Here are 12 crystals that contain titanium with their mean nearest-neighbour distance, elastic constant C12 and basal-plane phonon-limited resistivity at 300 K. Every value comes from a PBEsol calculation in the unnamed plane-wave code.

| crystal | mean nearest-neighbour distance (Å) | C12 (GPa) | basal-plane phonon-limited resistivity at 300 K (μΩ cm) |
|---|---|---|---|
| YTiGa (P4/nmm) | 2.8163 | 75.5 | 84 |
| Ti3GaN2 (P6_3/mmc) | 2.1761 | 89.5 | 62 |
| TiRuGe (P4/nmm) | 2.5796 | 95.7 | 33 |
| TiNbMoC2 (R3m) | 2.1167 | 101.2 | 21 |
| ZrTiC2 (I4_1/amd) | 2.2031 | 112.1 | 21 |
| TiAl2Rh (P4/mmm) | 2.7388 | 139.2 | 21 |
| TiNbAl2 (I4/mmm) | 2.7923 | 139.3 | 25 |
| TiWSi2Ge2 (P4mm) | 2.6579 | 140.6 | 16 |
| HfTi3C4 (P4/mmm) | 2.1364 | 155.1 | 19 |
| TiTa2Mo3 (P4/mmm) | 2.7454 | 156.1 | 11 |
| Ti4CN2 (I4/mmm) | 2.0654 | 159.5 | 32 |
| Ti2TaW5 (I4/mmm) | 2.7364 | 183.3 | 11 |

Elastic constant C12 and basal-plane phonon-limited resistivity at 300 K roughly move against each other: where the elastic constant C12 is higher, the basal-plane phonon-limited resistivity at 300 K is mostly lower. Take Ti4CN2 and TiNbMoC2: the elastic constant C12 is higher for Ti4CN2 (159.5 GPa against 101.2 GPa), but the basal-plane phonon-limited resistivity at 300 K is higher (32 μΩ cm against 21 μΩ cm). A further case that does not fit is TiNbAl2 against ZrTiC2. Here TiNbAl2 has the higher elastic constant C12, 139.3 GPa to 112.1 GPa, but its basal-plane phonon-limited resistivity at 300 K is higher, 25 μΩ cm to 21 μΩ cm. The highest elastic constant C12 belongs to Ti2TaW5, at 183.3 GPa, and the lowest elastic constant C12 to YTiGa, at 75.5 GPa.